The table below lists the mean nearest-neighbour distance and surface energy of 11 films that contain zinc, all calculated with PET-MAD-S 1.6+D3(BJ) in UPET.

```
crystal                crystal structure    film  mean nearest-neighbour distance (Å)  surface energy (J/m²)
ZnAlPS(11-20)                        R3m  13.4 Å                               2.2914                  0.940
Zn3Si2GeN6(10-10)                   P31m   9.4 Å                               1.7705                  1.569
ZnHgTeSe(11-20)                      R3m   6.6 Å                               2.5392                  0.329
Zn2Cd3Te3S2(11-20)                   R3m   6.4 Å                               2.5210                  0.392
ZnCd2Te3(100)                      I-4m2   4.6 Å                               2.6724                  0.353
ZnSiN2(11-20)                        R3m   4.6 Å                               1.7336                  1.765
ZnBe3Cd2Te3Se3(10-10)               P31m   6.1 Å                               2.3156                  0.485
BaZnPF(100)                       P4/nmm   8.3 Å                               2.4531                  0.867
Li3Zn2SbO6(010)                     C2/m   4.5 Å                               1.9437                  1.411
Zn2BeHg2Te5(11-20)                   R3m   4.4 Å                               2.5726                  0.305
ZnS(10-10)                      wurtzite  13.1 Å                               2.2802                  0.664
```

On the whole, surface energy and mean nearest-neighbour distance pull in opposite directions here: where the surface energy is higher, the mean nearest-neighbour distance is usually smaller. Exceptions exist. For ZnAlPS(11-20), the surface energy is 0.940 J/m² and the mean nearest-neighbour distance 2.2914 Å, for ZnS(10-10) they are 0.664 J/m² and 2.2802 Å, so the surface energy of ZnAlPS(11-20) is higher while its mean nearest-neighbour distance is larger. The table spans surface energy values from 0.305 J/m² for Zn2BeHg2Te5(11-20) up to 1.765 J/m² for ZnSiN2(11-20).